The table lists the electron affinity and ionisation energy of 8 films that contain arsenic, calculated with r2SCAN+SOC in the unnamed plane-wave code. The geometries were not optimised in these runs but taken from relaxations performed with r2SCAN.

<table>
<tr><th>crystal</th><th>crystal structure</th><th>film</th><th>electron affinity (eV)</th><th>ionisation energy (eV)</th></tr>
<tr><td>SrCuAs(11-20)</td><td>P6_3/mmc</td><td>8.4 Å</td><td>2.675</td><td>3.45</td></tr>
<tr><td>Sr2Au2AsP(11-20)</td><td>P-6m2</td><td>4.4 Å</td><td>2.782</td><td>3.66</td></tr>
<tr><td>BaHfAs2(11-20)</td><td>R-3m</td><td>8.0 Å</td><td>2.928</td><td>3.47</td></tr>
<tr><td>CuPbAsO4(010)</td><td>P-1</td><td>11.4 Å</td><td>3.576</td><td>5.67</td></tr>
<tr><td>Y4ScAs5(001)</td><td>I4/m</td><td>8.5 Å</td><td>3.804</td><td>3.94</td></tr>
<tr><td>CuSiAsS(11-20)</td><td>R3m</td><td>3.8 Å</td><td>4.033</td><td>5.49</td></tr>
<tr><td>CuAsS(100)</td><td>Pnma</td><td>11.3 Å</td><td>4.128</td><td>4.43</td></tr>
<tr><td>CuGeAsSe(11-20)</td><td>R3m</td><td>7.9 Å</td><td>4.762</td><td>5.13</td></tr>
</table>

The table shows a tendency for electron affinity and ionisation energy to increase together: where the electron affinity is larger, the ionisation energy is mostly higher. The tendency does not hold for CuAsS(100) compared with CuPbAsO4(010). Although the electron affinity of CuAsS(100) is larger, 4.128 eV as opposed to 3.576 eV, its ionisation energy of 4.43 eV is lower than the 5.67 eV of CuPbAsO4(010). The ionisation energy ranges from 3.45 eV for SrCuAs(11-20) to 5.67 eV for CuPbAsO4(010). The 5 crystals that contain copper have a mean ionisation energy of 4.83 eV, compared with 3.69 eV for the rest.